Table of mean nearest-neighbour distance, density, band gap and formation energy for crystals of three elements

The following values of mean nearest-neighbour distance, density, band gap and formation energy were obtained from rVV10 calculations in the unnamed plane-wave code for 9 crystals of three elements.

| crystal | structure | mean nearest-neighbour distance (Å) | density (g/cm³) | band gap (eV) | formation energy (eV/atom) |
|---|---|---|---|---|---|
| Ge2SeS | P1 | 2.5181 | 4.493 | 1.09 | -0.343 |
| CdPSe3 | R-3 | 2.3600 | 4.964 | 0.91 | -0.282 |
| Sc2Ge2Te5 | P-3m1 | 2.9566 | 5.414 | 0.72 | -0.666 |
| BSbN2 | Amm2 | 1.6705 | 4.787 | 0.00 | 0.286 |
| AlB3P4 | C2/m | 1.9367 | 2.242 | 0.00 | -0.008 |
| ZrMoS4 | P2/m | 2.4944 | 4.276 | 0.00 | -1.124 |
| Zr3Te5Se | R3 | 2.8380 | 5.968 | 0.00 | -0.917 |
| ZnSnS2 | Pm | 2.3954 | 3.969 | 0.00 | -0.605 |
| In2Ge2Te5 | P-3m1 | 2.9816 | 6.068 | 0.00 | -0.169 |

Of all crystals listed, In2Ge2Te5 has the largest mean nearest-neighbour distance (2.9816 Å), while BSbN2 has the smallest (1.6705 Å). The mean nearest-neighbour distance broadly follows the density: where the density is higher, the mean nearest-neighbour distance is mostly larger too. An exception is found in BSbN2 and ZnSnS2: although the density of BSbN2 is higher (4.787 g/cm³ against 3.969 g/cm³), its mean nearest-neighbour distance is smaller than that of ZnSnS2 (1.6705 Å against 2.3954 Å).